### Computed elastic constant C13, elastic constant C11 and elastic constant C33 of crystals of four elements

Listed below are 11 crystals of four elements with their elastic constant C13, elastic constant C11 and elastic constant C33, all calculated with PET-OMat-S in UPET 0.3.1.

```
crystal,C13 (GPa),C11 (GPa),C33 (GPa)
Ba2NaLiSb2 (P-62m),18.22,37,56.0
Pb4TeSeS2 (P3m1),18.61,44,40.0
Ba2CuMoSe6 (I4/m),25.50,113,44.8
LaZn2GaAs (P4/nmm),50.87,98,105.0
Y2Pd2BiSb (R3m),52.24,140,142.4
Ba2InAsO6 (P4/mmm),60.62,214,175.2
Ba2Zr2Hf3O12 (R-3),72.57,261,139.9
Al3CuAg3Pt (P4mm),90.97,107,138.4
NbSiCN (R3m),129.58,266,564.1
Nb2CrWN2 (P4mm),163.35,469,472.2
Ti2Fe4SnC (P4/mmm),164.72,289,262.6
```

Crystals with a higher elastic constant C11 mostly have a higher elastic constant C33 as well, though not without exceptions. Consider Ba2CuMoSe6 and LaZn2GaAs. Although the elastic constant C11 of Ba2CuMoSe6 is higher (113 GPa against 98 GPa), its elastic constant C33 is lower: 44.8 GPa against 105.0 GPa. NbSiCN has the highest elastic constant C33 in the table, at 564.1 GPa, and Pb4TeSeS2 the lowest, at 40.0 GPa.